Computed maximum gap near the Fermi level, change in volume per atom and distance to the site's neighbours across antimony-doped crystals

This entry collects 17 antimony-doped crystals. For each one, the maximum gap near the Fermi level, change in volume per atom and distance to the site's neighbours were calculated with PBEsol, and the runs were done in the unnamed plane-wave code.

| crystal | crystal structure | defect | max. gap near the Fermi level (eV) | change in volume (%) | mean distance to neighbours (Å) |
|---|---|---|---|---|---|
| Sr2ZnBiP | P2_1/m | Sb-doped, cell of 30 atoms | 0.2 | -0.525 | 2.643 |
| Si | Cmcm | Sb-doped, cell of 36 atoms | 0.3 | 1.356 | 2.574 |
| ScIn3S6 | R3 | Sb-doped, cell of 30 atoms | 0.3 | 2.580 | 2.883 |
| Si2Ge | Cm | Sb-doped, cell of 24 atoms | 0.3 | 1.490 | 2.576 |
| SnO2 | Cmmm | Sb-doped, +1% biaxial strain in the (110) plane, cell of 24 atoms | 0.4 | 0.533 | 2.049 |
| InP | wurtzite | Sb-doped, cell of 36 atoms | 0.5 | 1.776 | 2.744 |
| Mg4TeS3 | Pm | Sb-doped, cell of 32 atoms | 1.0 | -0.114 | 2.771 |
| CdSiP2 | I-42d | Sb-doped, cell of 32 atoms | 1.0 | 2.930 | 2.566 |
| Zn5TeSe2S2 | Imm2 | Sb-doped, cell of 30 atoms | 1.0 | 1.529 | 2.543 |
| ZnP2 | Pna2_1 | Sb-doped, cell of 24 atoms | 1.0 | 2.941 | 2.520 |
| ZnO | wurtzite | Sb-doped, cell of 36 atoms | 1.1 | 3.292 | 2.158 |
| CuCSN | R3m | Sb-doped, cell of 32 atoms | 1.5 | 3.506 | 2.076 |
| Bi2O3 | P31c | Sb-doped, cell of 40 atoms | 1.6 | -0.441 | 2.015 |
| ScNbGe2O8 | I-4 | Sb-doped, cell of 24 atoms | 1.7 | 4.935 | 2.067 |
| Hf2SiSnO8 | I-4m2 | Sb-doped, cell of 48 atoms | 2.3 | 2.286 | 1.945 |
| TaBiO4 | P-1 | Sb-doped, cell of 24 atoms | 2.8 | 0.118 | 2.427 |
| Mg2PN3 | Cmc2_1 | Sb-doped, cell of 72 atoms | 3.0 | 2.088 | 1.949 |

Crystals with a larger maximum gap near the Fermi level tend to have a smaller distance to the site's neighbours, though the trend has exceptions. A case that breaks the pattern is Sb-doped Mg4TeS3. Its maximum gap near the Fermi level of 1.0 eV is larger than the 0.3 eV of Sb-doped Si, and yet its distance to the site's neighbours, at 2.771 Å, is larger than the 2.574 Å of Sb-doped Si. Of all entries, Sb-doped Mg2PN3 has the largest maximum gap near the Fermi level (3.0 eV) and Sb-doped Sr2ZnBiP has the smallest maximum gap near the Fermi level (0.2 eV).